Computed surface energy and mean nearest-neighbour distance of films with (0001) faces

For 9 films with (0001) faces, the surface energy and mean nearest-neighbour distance given below were calculated with SevenNet-0 using SevenNet 0.13.0.

| crystal | crystal structure | film | surface energy (J/m²) | mean nearest-neighbour distance (Å) |
|---|---|---|---|---|
| Y(0001) | hcp | 13.9 Å | 0.55 | 3.564 |
| TiCoO3(0001) | R-3 | 4.7 Å | 0.60 | 1.909 |
| Ga2O3(0001) | R-3c | 9.0 Å | 0.82 | 1.896 |
| Cu3Sn(0001) | P6_3/mmc | 8.6 Å | 0.92 | 2.642 |
| GeO2(0001) | P3_221 | 5.8 Å | 1.55 | 1.712 |
| NbCo3(0001) | P6_3/mmc | 8.3 Å | 1.68 | 2.501 |
| MnFe2Ni9(0001) | P-3m1 | 12.1 Å | 1.69 | 2.479 |
| TaCo3(0001) | R-3m | 10.3 Å | 1.92 | 2.504 |
| TaNb2Ru9(0001) | P-3m1 | 6.7 Å | 2.16 | 2.688 |

Among these crystals, GeO2(0001) has the smallest mean nearest-neighbour distance, 1.712 Å, while that of Y(0001) is largest, 3.564 Å. Sorting the crystals by surface energy gives no clear pattern in their mean nearest-neighbour distance.